Electron affinity, ionisation energy and minimum direct gap of sheets that contain selenium

The table lists the electron affinity, ionisation energy and minimum direct gap of 8 sheets that contain selenium, calculated with optB88-vdW in CP2K. The calculations used structures previously relaxed with PBE+D3(BJ).

| crystal | form | electron affinity (eV) | ionisation energy (eV) | minimum direct gap (eV) |
|---|---|---|---|---|
| ZrSe3 | single layer | 5.107 | 5.42 | 0.564 |
| PtSe2 | single layer | 4.460 | 5.82 | 1.576 |
| MoTeSe | single layer | 3.752 | 5.09 | 1.350 |
| GaInTeSe | 2 layers | 4.516 | 5.34 | 0.908 |
| PtSn2Se2S4 | 2 layers | 5.238 | 6.20 | 1.217 |
| Re3Se4Cl | 2 layers | 5.243 | 6.40 | 1.302 |
| ZrHf3Se8 | 2 layers | 5.298 | 5.74 | 0.463 |
| WMoSe4 | single layer | 3.836 | 5.36 | 1.528 |

- The smallest minimum direct gap in the table is that of ZrHf3Se8 (0.463 eV), and the largest minimum direct gap is that of PtSe2 (1.576 eV).
- In most cases, the electron affinity is smaller where the minimum direct gap is larger.
- PtSe2 and MoTeSe run counter to this trend. The minimum direct gap is 1.576 eV for PtSe2 and 1.350 eV for MoTeSe, whereas the electron affinity is 4.460 eV and 3.752 eV, so that the electron affinity of PtSe2 is larger despite its larger minimum direct gap.